### Crystals of space group I4mm that contain nitrogen: calculated transverse speed of sound, basal-plane product of resistivity and mean free path, lattice parameter c and basal-plane Drude plasma energy

Listed below are the transverse speed of sound, basal-plane product of resistivity and mean free path, lattice parameter c and basal-plane Drude plasma energy of 11 crystals of space group I4mm that contain nitrogen, as calculated using PBEsol and the unnamed code.

```
crystal   transverse speed of sound (km/s)  basal-plane product of resistivity and mean free path (×10⁻¹⁶ Ω m²)   c (Å)  basal-plane Drude plasma energy (eV)
Zr2NbCN2                             4.742                                                                  7.0  13.605                                  7.56
ZrHfAlN3                             4.666                                                                  9.7  13.252                                  6.60
HfTiNbN3                             4.128                                                                  5.4  13.177                                  8.81
HfNbVN3                              3.364                                                                  4.6  13.164                                  8.06
HfTi2C2N                             4.937                                                                 12.7  13.062                                  4.92
Ti2NbC2N                             5.803                                                                  8.7  12.959                                  6.12
TiTaNbN3                             4.168                                                                  4.7  12.958                                  9.76
Nb2VCN2                              4.627                                                                  4.7  12.881                                  7.58
Ti2MoCN2                             4.929                                                                  5.6  12.834                                  7.59
Ti2VC2N                              6.205                                                                  8.4  12.682                                  5.44
Ti2VCN2                              6.051                                                                  6.3  12.586                                  6.39
```

Of all entries, Ti2VC2N shows the highest transverse speed of sound, 6.205 km/s, and HfNbVN3 the lowest, 3.364 km/s. Crystals with a higher transverse speed of sound tend to have a lower basal-plane Drude plasma energy. Not all crystals follow this pattern. The transverse speed of sound is higher for TiTaNbN3 (4.168 km/s) than for HfNbVN3 (3.364 km/s), whereas the basal-plane Drude plasma energy of TiTaNbN3 (9.76 eV) is higher than that of HfNbVN3 (8.06 eV). A further exception is found for Ti2MoCN2 and ZrHfAlN3. Although Ti2MoCN2 has the higher transverse speed of sound (4.929 km/s against 4.666 km/s), its basal-plane Drude plasma energy is higher than that of ZrHfAlN3 (7.59 eV against 6.60 eV).